Crystals of space group Pm-3: volume per atom and formation energy

Calculations with GPAW at the PBEsol level have now been completed for 12 crystals of space group Pm-3, and the table gives their volume per atom and formation energy.

```
crystal  volume per atom (Å³)  formation energy (eV/atom)
Nb6AlGa                  16.9                       -0.20
Zr6ZnCo                  19.2                       -0.06
AlPtMo6                  15.1                       -0.19
Ti6AuIr                  15.6                       -0.49
Ti6AgIr                  15.7                       -0.29
MgNb6In                  18.0                        0.13
Ti6CuIr                  15.1                       -0.31
AlGaMo6                  14.9                       -0.22
Al7Mo                    15.8                       -0.15
Nb6AlAs                  16.7                       -0.31
Nb6SiPb                  17.4                       -0.16
Ta6SnSb                  18.1                       -0.13
```

Among these crystals, Zr6ZnCo has the largest volume per atom (19.2 Å³) and AlGaMo6 the smallest (14.9 Å³). As a rule, a larger volume per atom goes along with a higher formation energy in this table. For Nb6AlAs and AlPtMo6, things go the other way: Nb6AlAs leads in volume per atom with 16.7 Å³ against 15.1 Å³, but its formation energy is lower, at -0.31 eV/atom compared with -0.19 eV/atom. Ti6AuIr and AlGaMo6 also go against the tendency. Although the volume per atom of Ti6AuIr is larger (15.6 Å³ against 14.9 Å³), its formation energy of -0.49 eV/atom is lower than the -0.22 eV/atom found for AlGaMo6. Close in volume per atom, at 18.0 Å³ and 18.1 Å³, MgNb6In and Ta6SnSb still lie well apart in formation energy, with 0.13 eV/atom and -0.13 eV/atom.